## Substitution energy, change in volume per atom and distance to the site's neighbours for zinc-doped crystals

Here is what I got for 17 zinc-doped crystals. The table lists their substitution energy, change in volume per atom and distance to the site's neighbours, all calculated with SevenNet-l3i5+D3(BJ) in SevenNet.

```
crystal     crystal structure                      defect  substitution energy (eV)  change in volume (%)  mean distance to neighbours (Å)
Al5As3P2                  R3m  Zn-doped, cell of 30 atoms                       0.7                 −0.42                           2.4173
Ga2In2Se3S               P3m1  Zn-doped, cell of 32 atoms                       0.4                  0.18                           2.5233
Ga2TeS2                I4_1md  Zn-doped, cell of 30 atoms                       0.4                  0.19                           2.4441
GaCo3SnS2                R-3m  Zn-doped, cell of 28 atoms                       0.6                  0.07                           2.6660
ScAlO3                    R32  Zn-doped, cell of 40 atoms                       4.6                  1.46                           2.1364
Ga3InS4                  P3m1  Zn-doped, cell of 32 atoms                       0.6                  0.02                           2.3867
Al3Ga2InP6                 Cm  Zn-doped, cell of 36 atoms                       0.6                 −0.12                           2.3657
GaInAs2                 P-4m2  Zn-doped, cell of 32 atoms                       0.2                 −0.34                           2.4693
Al2B3N5                    Cm  Zn-doped, cell of 30 atoms                       3.0                  0.24                           1.9430
LiInI2Br2                P2/m  Zn-doped, cell of 24 atoms                       0.7                 −1.55                           2.7930
Cu2O                    Pn-3m  Zn-doped, cell of 24 atoms                      −1.1                 −3.21                           1.8995
CuInS2                  I-42d  Zn-doped, cell of 32 atoms                      −0.4                  0.90                           2.3470
AlInO3                    R32  Zn-doped, cell of 40 atoms                       4.8                  1.65                           2.1327
Ga4Te2SeS                P3m1  Zn-doped, cell of 32 atoms                       0.5                  0.08                           2.5608
GaAgSeS                   P-4  Zn-doped, cell of 32 atoms                       0.5                 −0.23                           2.3199
LiBiCl6                   R-3  Zn-doped, cell of 32 atoms                       0.3                 −0.61                           2.4829
CdHgS2                  P-4m2  Zn-doped, cell of 32 atoms                      −0.3                 −1.72                           2.3502
```

- As far as I can tell, the change in volume per atom doesn't follow the distance to the site's neighbours here, in either direction.
- I get a mean distance to the site's neighbours of 2.0562 Å for the 3 crystals that contain oxygen and 2.4335 Å for all others.
- The distance to the site's neighbours of Zn-doped CuInS2 (2.3470 Å) is very close to that of Zn-doped CdHgS2 (2.3502 Å). Their change in volume per atom is not: I get 0.90 % and −1.72 %.
- I get the largest distance to the site's neighbours for Zn-doped LiInI2Br2, 2.7930 Å, and the smallest distance to the site's neighbours for Zn-doped Cu2O, 1.8995 Å.